Calculated ionisation energy and band gap for films that contain arsenic

This table covers 12 films that contain arsenic. For each, the ionisation energy and band gap were computed with r2SCAN. VASP was used. A separate method, LDA, was used earlier to relax the structures.

```
crystal            crystal structure                     film  ionisation energy (eV)  band gap (eV)
GaAl3As4(010)                     Cm                    4.0 Å                     5.9          2.271
Al3As2P(100)                   I-4m2                    7.9 Å                     5.7          1.483
AlGa4As3P2(11-20)                R3m                    3.9 Å                     5.6          1.985
GaAlAs2(010)                      Cm                    9.9 Å                     5.5          1.700
AlGa4As5(010)                     Cm                    4.0 Å                     5.5          1.887
B5As2P3(110)                       –   8 Å, As at the surface                     5.4          0.654
In3AsP2(11-20)                  P3m1                    8.3 Å                     5.3          1.520
In3As2P(010)                    Imm2                   19.0 Å                     5.1          1.040
GaAs(10-10)                        –  10 Å, As at the surface                     5.1          1.353
In5Sb3As2(110)                     –  11 Å, As at the surface                     4.8          0.771
CuAsS(100)                      Pnma                   11.2 Å                     4.4          0.264
SrAgAs(11-20)               P6_3/mmc                    4.4 Å                     3.9          0.878
```

On the whole, the band gap is larger in crystals whose ionisation energy is higher. The trend is not without exceptions. One exception is Al3As2P(100) compared with AlGa4As5(010): Al3As2P(100) has the higher ionisation energy of the two (5.7 eV against 5.5 eV), yet its band gap is smaller (1.483 eV against 1.887 eV). Of all entries, the band gap of GaAl3As4(010) is largest (2.271 eV). That of CuAsS(100) is smallest (0.264 eV). Averaged over the 5 crystals that contain aluminium, the band gap is 1.865 eV. Averaged over the others, it is 0.926 eV.